The table lists the minimum direct gap and maximum zone-centre phonon frequency without LO shift of 6 crystals of space group F-43m that contain iridium, calculated at the PBEsol level with VASP 6.6.1.

| crystal | minimum direct gap (eV) | max. phonon at Γ, no LO shift (cm⁻¹) |
|---|---|---|
| MgTiGaIr | 1.178 | 341.01 |
| TiZnGaIr | 0.585 | 255.47 |
| MgZrTlIr | 1.066 | 281.48 |
| SrTiGaIr | 0.790 | 216.23 |
| MgZrInIr | 1.302 | 294.89 |
| MgZrAlIr | 1.439 | 337.33 |

The minimum direct gap ranges from 0.585 eV for TiZnGaIr to 1.439 eV for MgZrAlIr. In general, the minimum direct gap is larger where the maximum zone-centre phonon frequency without LO shift is higher, although the relation is not strict. This tendency is not without exceptions. Although MgTiGaIr has the higher maximum zone-centre phonon frequency without LO shift (341.01 cm⁻¹ against 294.89 cm⁻¹ for MgZrInIr), its minimum direct gap of 1.178 eV is smaller than that of MgZrInIr, 1.302 eV. The mean minimum direct gap is 1.269 eV for the 3 crystals that contain zirconium and 0.851 eV for all others.